This table brings together 11 crystals that contain oxygen and their density, formation energy and volume per atom. The numbers come from SevenNet-l3i5 calculations run in SevenNet. The mean atomic mass is fixed by the formula, so it is not a calculated result like the rest. Calculations of this kind do not tell us whether all of these crystals can actually be made. Some of them exist only on paper.

| crystal | structure | density (g/cm³) | mean atomic mass (u) | formation energy (eV/atom) | volume per atom (Å³) |
|---|---|---|---|---|---|
| BaRu2PbO6 | P4/mmm | 8.2 | 64.3 | −1.3031 | 13.049 |
| Rb6AlTlO6 | Cm | 4.5 | 60.0 | −1.4954 | 22.238 |
| GeO2 | P6_422 | 3.5 | 34.9 | −1.5565 | 16.782 |
| Mg2Sn3O5 | C2/m | 5.5 | 48.5 | −1.5861 | 14.563 |
| MgZnO2 | I4_1/amd | 5.1 | 30.4 | −2.0038 | 9.938 |
| HfGe2SnO8 | P2 | 7.2 | 47.5 | −2.0220 | 10.990 |
| Sr4Cu4Se2SOF4 | I4mm | 5.4 | 55.4 | −2.0515 | 17.197 |
| Al2GaInO6 | Cm | 5.0 | 33.5 | −2.3132 | 11.183 |
| TiSiGeO6 | P2 | 2.6 | 27.2 | −2.4581 | 17.029 |
| TaNb3O10 | Cm | 5.1 | 44.3 | −2.5941 | 14.363 |
| Ta2O5 | Pmmn | 7.4 | 63.1 | −2.8416 | 14.166 |

As a rule of thumb, the density tends to be higher where the mean atomic mass is higher. There are exceptions. Not every crystal fits, though. Rb6AlTlO6 has a higher mean atomic mass than HfGe2SnO8 (60.0 u against 47.5 u), yet a lower density (4.5 g/cm³ against 7.2 g/cm³). Although the atoms of Rb6AlTlO6 are heavier than those of HfGe2SnO8, Rb6AlTlO6 is the less dense of the two. This is because each atom occupies more space, 22.238 Å³ compared with 10.990 Å³. Density is mean atomic mass over volume per atom, so the volume wins out here. The density ranges from 2.6 g/cm³ for TiSiGeO6 up to 8.2 g/cm³ for BaRu2PbO6.